### Change in volume per atom and distance to the site's neighbours for a set of point defects in crystals that contain arsenic

Below are 8 point defects in crystals that contain arsenic. Their change in volume per atom and distance to the site's neighbours come from r2SCAN calculations run in the unnamed code.

```
crystal       crystal structure                      defect  change in volume (%)  mean distance to neighbours (Å)
Ga2AsP                   Pmn2_1   C-doped, cell of 32 atoms                -3.099                            2.025
Ga3SbAs2                   P3m1   S-doped, cell of 24 atoms                -1.558                            2.500
AlGaIn2Sb3As                 Cm  Hg-doped, cell of 32 atoms                -0.351                            2.739
AlAs                   wurtzite  Si-doped, cell of 48 atoms                 0.154                            2.424
Al2Ga4Sb5As                P3m1  Te-doped, cell of 48 atoms                 0.745                            2.761
CdSnAs2                   P-4m2  Se-doped, cell of 32 atoms                 0.837                            2.745
Cu3AsSe4                  I-42m  Ag-doped, cell of 32 atoms                 1.717                            2.577
In4SbAs2P                  P3m1  Se-doped, cell of 32 atoms                 1.750                            2.798
```

- No crystal here has a distance to the site's neighbours above that of Se-doped In4SbAs2P, which is 2.798 Å, and none has one below that of C-doped Ga2AsP, which is 2.025 Å.
- As a tendency, the crystals with the larger changes in volume per atom are also those with the larger distances to the site's neighbours, with some exceptions.
- This does not hold for Ag-doped Cu3AsSe4 against Te-doped Al2Ga4Sb5As. With 1.717 % its change in volume per atom is larger than the 0.745 % of Te-doped Al2Ga4Sb5As, but its distance to the site's neighbours is smaller: 2.577 Å compared with 2.761 Å.
- The 4 crystals that contain antimony have a mean distance to the site's neighbours of 2.700 Å, the others one of 2.443 Å.